# Computed minimum direct gaps of crystals of space group P-3m1

The table lists the minimum direct gaps of 9 crystals of space group P-3m1, calculated with MS2 in GPAW. The calculations start from structures previously relaxed with PBE. Unlike the other columns, the mean atomic mass is derived from the formula rather than calculated.

| crystal | minimum direct gap (eV) | mean atomic mass (u) |
|---|---|---|
| Na3ICl2 | 3.590 | 44.5 |
| BaCd2As2 | 0.363 | 102.4 |
| TlAu3O2 | 1.210 | 137.9 |
| Pb3Se2S | 0.490 | 135.3 |
| Sc2AlN3 | 2.246 | 26.5 |
| SrMg2FeH8 | 2.741 | 16.7 |
| GaInCu2O4 | 1.195 | 47.0 |
| NaAu3O2 | 1.572 | 107.6 |
| Sc2GaN3 | 2.358 | 33.6 |

The minimum direct gap mostly decreases as the mean atomic mass increases. TlAu3O2 departs from this trend. Its mean atomic mass is higher than that of BaCd2As2 (137.9 u against 102.4 u), yet its minimum direct gap is larger (1.210 eV against 0.363 eV). Of the crystals in the table, Na3ICl2 has the largest minimum direct gap (3.590 eV) and BaCd2As2 the smallest minimum direct gap (0.363 eV).